We ran PBEsol calculations in the unnamed plane-wave code for 9 point defects in crystals that contain lead and report their outward shift of the neighbours and maximum shift of a host atom in the following table.

```
crystal      crystal structure                                               defect  mean outward shift of neighbours (Å)  max. shift of a host atom (Å)
SiPbTeC                      –           Te-on-Pb antisite, sheet, cell of 36 atoms                                -0.130                           0.22
Na2PbO2             P2_12_12_1  O vacancy (next to 5 Na and 1 Pb), cell of 39 atoms                                 0.112                           0.19
PbS                  rock salt                   Pb-on-S antisite, cell of 54 atoms                                 0.115                           0.12
CaHf2PbO6                 Imm2                  Ca-on-Pb antisite, cell of 40 atoms                                -0.128                           0.18
SnPb4Se5                  R-3m           Se vacancy (site 1 of 3), cell of 29 atoms                                -0.083                           0.15
KNaLi6Pb2O8                 P1           Pb vacancy (site 1 of 2), cell of 35 atoms                                 0.256                           0.44
BaNb2PbO6               P4/mmm                         Ba vacancy, cell of 39 atoms                                 0.051                           0.28
Pb7TeSe5S                  R3m           Se vacancy (site 2 of 5), cell of 41 atoms                                -0.094                           0.11
Pb3SeS2                   Immm                         Se vacancy, cell of 29 atoms                                -0.084                           0.16
```

The Pb vacancy in KNaLi6Pb2O8 has the largest maximum shift of a host atom in the table, 0.44 Å, and the Se vacancy in Pb7TeSe5S the smallest, 0.11 Å. Sorting by the maximum shift of a host atom does not put the outward shift of the neighbours in any recognisable order here.